## Table of net spin moment per atom, lattice parameter a and lattice parameter b for crystals of space group Pmmm that contain palladium

The table lists the net spin moment per atom, lattice parameter a and lattice parameter b of 12 crystals of space group Pmmm that contain palladium. All values were calculated with PBE in the unnamed code.

```
crystal        net moment per atom (μB)  a (Å)   b (Å)
Co2PdPt                             1.1   2.68  3.7378
FeCoPd2                             1.4   2.68  3.7704
Ni2PdPt                             0.5   2.71  3.6243
Fe2PdPt                             1.7   2.72  3.7628
FePd3                               1.0   2.76  3.8017
Mn2AuPd                             0.0   2.80  3.9152
Mn2PdPt                             0.0   2.82  3.6801
FeCoNi2Pd2Pt2                       1.0   3.65  3.8341
FeNiPdPt                            1.2   3.67  3.8473
MnCoNiPd                            1.5   3.68  3.7221
Fe3Co4Pd5                           1.5   3.74  3.7823
CoAgPdPt                            0.7   3.81  3.9030
```

In this table, the net spin moment per atom does not follow the lattice parameter b in any clear way. The mean net spin moment per atom is 1.3 μB for the 6 crystals that contain iron. For the rest it is 0.6 μB.